This table holds calculated values for 7 crystals with the zinc-blende structure. It gives their band gaps. HSE06@PBE in GPAW was used. Relaxation of the structures was done earlier, with r2SCAN. The calculations do not give the mean atomic mass. The formula does.

```
crystal	band gap (eV)	mean atomic mass (u)
MgSe	3.56	52
GaN	3.02	42
GaP	2.27	50
GaAs	1.24	72
HfC	1.06	95
SiSn	1.01	73
HfGe	0.62	126
```

The mean atomic mass and the band gap tend to move in opposite directions. A higher mean atomic mass mostly goes with a smaller band gap. Compare MgSe and GaN. MgSe has a higher mean atomic mass, 52 u against 42 u. Yet its band gap is larger, 3.56 eV against 3.02 eV.